We calculated the minimum direct gap, electron affinity and ionisation energy of 10 films with (001) faces. The method was PBE, and the program was CP2K. Before these calculations, all structures had been relaxed with PBEsol.

```
crystal,crystal structure,film,minimum direct gap (eV),electron affinity (eV),ionisation energy (eV)
TaAlO4(001),C2/m,12.3 Å,4.09,2.840,6.81
GaInO3(001),C2/m,5.9 Å,0.79,5.907,6.69
YGaO3(001),C2/m,18.1 Å,1.72,4.963,6.68
ZrS2(001),P2_1/c,6.2 Å,1.23,5.293,6.53
ScInO3(001),C2/m,13.1 Å,2.90,3.672,6.48
Sc2TaNbO8(001),Immm,3.4 Å,2.36,4.208,6.37
Zn2Te3O8(001),C2/c,17.3 Å,3.28,2.528,5.80
Na3PSeS3(001),–,"14 Å, Se at the surface",2.18,3.601,5.78
LaTaO4(001),P2_1/c,11.5 Å,4.01,1.646,5.59
CsBSe3(001),P2_1/c,8.9 Å,1.70,2.849,4.51
```

Crystals with a larger minimum direct gap tend to have a smaller electron affinity. The trend is not strict. Sc2TaNbO8(001) and CsBSe3(001) run against this trend. Sc2TaNbO8(001) has the larger minimum direct gap (2.36 eV against 1.70 eV). Yet its electron affinity is larger, at 4.208 eV against 2.849 eV.

The mean minimum direct gap is 3.49 eV for the 3 crystals that contain tantalum. It is 1.97 eV for all other crystals listed. The minimum direct gap of TaAlO4(001) is the largest in this set, at 4.09 eV. At the other end, GaInO3(001) has a minimum direct gap of 0.79 eV. The minimum direct gap of YGaO3(001) (1.72 eV) is close to that of CsBSe3(001) (1.70 eV). The electron affinity, however, is 4.963 eV for YGaO3(001) and 2.849 eV for CsBSe3(001).